Interlayer binding energy and band gap for sheets that contain tellurium

The values in the table are not measured but calculated: interlayer binding energy and band gap for 6 sheets that contain tellurium, obtained with r2SCAN+D3(BJ) in VASP.

| crystal | form | binding energy of the two layers (J/m²) | band gap (eV) |
|---|---|---|---|
| SnTeS | parallel, Te over Sn | 0.30 | 0.00 |
| BiSbTeSe2 | parallel, Se over Bi | 0.29 | 1.03 |
| MoTeS | parallel, Te over S | 0.30 | 0.00 |
| BiSbTe2S | parallel, Te over S | 0.18 | 0.51 |
| NbTeSe | turned 180°, Se over a hollow | 0.46 | 0.00 |
| ZnSnTe2 | turned 180°, Te over Te | 0.16 | 0.33 |

Here the interlayer binding energy and the band gap tend to move in opposite directions. Check BiSbTeSe2 and ZnSnTe2 for yourself. BiSbTeSe2 has the higher interlayer binding energy (0.29 J/m², against 0.16 J/m² for ZnSnTe2), yet its band gap (1.03 eV) is larger than that of ZnSnTe2 (0.33 eV).